**Volume per atom, formation energy and density of states near the Fermi level, computed for crystals that contain silver**

Listed here are 9 crystals that contain silver with their volume per atom, formation energy and density of states near the Fermi level. The values come from calculations with PBEsol, run in VASP.

```
crystal   structure  volume per atom (Å³)  formation energy (eV/atom)  DOS within 0.2 eV of the Fermi level (states/eV per atom)
AgBiTe2        R-3m                28.126                     -0.1374                                                      0.183
AgSbTe2        R-3m                26.946                     -0.0844                                                      0.267
AgAu2Bi       F-43m                19.860                      0.1080                                                      0.396
Ag2SeS         R-3m                18.517                     -0.0092                                                      0.495
MnAg3          Cmmm                16.164                      0.2237                                                      0.490
AgW3           R-3m                15.833                      0.4616                                                      0.575
ZnAg2Pt      P4/mmm                15.508                     -0.0026                                                      0.329
AlCuAg          R3m                14.504                     -0.0478                                                      0.296
Cu5AgPt2       Cmmm                12.989                     -0.0772                                                      0.378
```

In this set the density of states near the Fermi level is highest for AgW3 (0.575 states/eV per atom) and lowest for AgBiTe2 (0.183 states/eV per atom). A higher density of states near the Fermi level goes, on the whole, with a higher formation energy. Ag2SeS runs against this tendency: its density of states near the Fermi level of 0.495 states/eV per atom is higher than that of AgAu2Bi (0.396 states/eV per atom), yet its formation energy, -0.0092 eV/atom, is lower than the 0.1080 eV/atom of AgAu2Bi.